Calculated values of change in volume per atom, substitution energy and distance to the site's neighbours for point defects in crystals that contain zinc

Using VASP, r2SCAN calculations were carried out for 9 point defects in crystals that contain zinc. The table holds their calculated change in volume per atom, substitution energy and distance to the site's neighbours.

\begin{tabular}{lrrrrr}
\hline
crystal & crystal structure & defect & change in volume (\%) & substitution energy (eV) & mean distance to neighbours (Å) \\
\hline
Zn4GeSnO8 & F-43m & Al-doped, cell of 28 atoms & -0.41 & -2.787 & 1.943 \\
ZnS & P6\_3mc & Sc-doped, cell of 36 atoms & 1.93 & -0.515 & 2.493 \\
BaZn2As2 & I4/mmm & P-doped, cell of 25 atoms & -0.76 & 0.030 & 2.473 \\
ZnCd5Se3S3 & P3m1 & Cl-doped, cell of 36 atoms & 1.74 & 0.695 & 2.781 \\
MgZn2O3 & R3 & Cu-doped, cell of 24 atoms & -0.14 & 2.598 & 1.981 \\
Zn6SeS5 & P3m1 & As-doped, cell of 48 atoms & 0.54 & 2.636 & 2.404 \\
CaZn2As2 & P-3m1 & Sb-doped, cell of 30 atoms & 3.76 & 3.144 & 2.850 \\
Mg2ZnO3 & P-3m1 & Sb-doped, cell of 36 atoms & 5.80 & 4.009 & 2.295 \\
MgZnSe2 & I-42d & Sb-doped, cell of 32 atoms & 2.48 & 4.796 & 2.842 \\
\hline
\end{tabular}

A higher substitution energy tended to go with a larger change in volume per atom. Against this, Cu-doped MgZn2O3 had a higher substitution energy than Sc-doped ZnS (2.598 eV and -0.515 eV), while its change in volume per atom was smaller (-0.14 % and 1.93 %). Sb-doped MgZnSe2 had the highest substitution energy, at 4.796 eV, and Al-doped Zn4GeSnO8 the lowest, at -2.787 eV. The mean substitution energy was 3.801 eV for the 3 crystals that contain magnesium and 0.534 eV for all other entries. The defects were neutral, and their energies refer to atoms exchanged with the pure elements.